**Band gap, mean nearest-neighbour distance and density across crystals that contain cadmium**

We now look at 9 crystals that contain cadmium. Their band gap, mean nearest-neighbour distance and density, as given below, come from PBE calculations carried out in CP2K. The mean atomic mass follows from the formula and does not depend on the calculations.

| crystal | structure | mean atomic mass (u) | band gap (eV) | mean nearest-neighbour distance (Å) | density (g/cm³) |
|---|---|---|---|---|---|
| ZnCdGe2As4 | I-4 | 78 | 0.000 | 2.512 | 5.1 |
| CdHg3Te2S2 | P4/mmm | 129 | 0.000 | 2.880 | 8.3 |
| Cd3Te2S | I4/mmm | 104 | 0.000 | 2.814 | 6.5 |
| CdTe | P3_121 | 120 | 0.000 | 2.899 | 6.1 |
| Cd8TeSe3S4 | P3m1 | 87 | 0.000 | 2.630 | 5.0 |
| ZnCdSnO4 | Pmc2_1 | 51 | 0.424 | 2.040 | 6.3 |
| MgCd2O3 | P-3m1 | 50 | 0.549 | 2.278 | 6.7 |
| CdS | P6_3mc | 72 | 1.050 | 2.571 | 4.6 |
| Nb2Cd2O7 | Fd-3m | 48 | 1.964 | 2.068 | 6.0 |

The mean nearest-neighbour distance ranges from 2.040 Å for ZnCdSnO4 up to 2.899 Å for CdTe. There is a general tendency for the mean atomic mass to be higher in crystals whose mean nearest-neighbour distance is larger. Compare CdTe with CdHg3Te2S2. Although the mean nearest-neighbour distance of CdTe (2.899 Å) is larger than that of CdHg3Te2S2 (2.880 Å), the mean atomic mass of CdTe (120 u) is lower than that of CdHg3Te2S2 (129 u).